Here are calculated band gaps for 10 crystals of space group R3. The calculations were done with HSE06 in VASP 6.6.1. Structure relaxation was done earlier with rev-vdW-DF2, and I kept those structures here. The mean atomic mass needs no calculation and follows directly from each formula.

| crystal | mean atomic mass (u) | band gap (eV) |
|---|---|---|
| Mo2GePbTe6 | 123.7 | 0.000 |
| HfPtMoSe6 | 104.8 | 0.000 |
| PtMoSnSe6 | 98.2 | 0.000 |
| VFeBr6 | 73.3 | 0.000 |
| MgHf2GeO6 | 55.0 | 4.083 |
| MnSnCl6 | 48.3 | 3.176 |
| CdSiCl6 | 44.1 | 4.980 |
| MgGeSn2O6 | 43.0 | 2.965 |
| MgTi2GeO6 | 28.9 | 2.650 |
| MgSi2GeO6 | 24.9 | 4.155 |

Of the entries, 3 contain molybdenum. Their mean band gap is 0.000 eV, while the other crystals come to 3.144 eV. Crystals with a larger band gap mostly have a lower mean atomic mass, though not in every case. MgHf2GeO6 does not fit the trend. Compared with MgTi2GeO6, its band gap is larger (4.083 eV against 2.650 eV), while its mean atomic mass is higher (55.0 u against 28.9 u).